**Table of longitudinal speed of sound, mean nearest-neighbour distance, elastic constant C11 and elastic constant C33 for crystals of space group P4/mmm that contain copper**

This table holds calculated longitudinal speed of sound, mean nearest-neighbour distance, elastic constant C11 and elastic constant C33 for 10 crystals of space group P4/mmm that contain copper. I ran the calculations in UPET at the PET-OMat-S level.

```
crystal,longitudinal speed of sound (km/s),mean nearest-neighbour distance (Å),C11 (GPa),C33 (GPa)
BaGa4Cu3,3.6,2.6652,93,84
CuGeTeSe,3.9,2.7490,105,112
Ta2Cu,4.1,2.6010,210,210
Zr2CuPt,4.1,2.8566,161,156
Y2Ga8Cu,4.1,2.7889,106,120
TiCu2W,4.8,2.6936,228,224
FeCu,5.3,2.4811,272,227
Al4CuIr,5.5,2.5558,193,240
Al4CuPd,5.9,2.5362,177,164
CaCuO2,6.7,2.0801,284,182
```

In most pairs of crystals, the one with the higher elastic constant C11 also has the higher elastic constant C33. The tendency does not hold for CaCuO2 and Al4CuIr. The elastic constant C11 of CaCuO2 is higher (284 GPa against 193 GPa), but its elastic constant C33 (182 GPa) is lower than that of Al4CuIr (240 GPa). In this table the highest elastic constant C11 belongs to CaCuO2, with 284 GPa, and the lowest elastic constant C11 to BaGa4Cu3, with 93 GPa.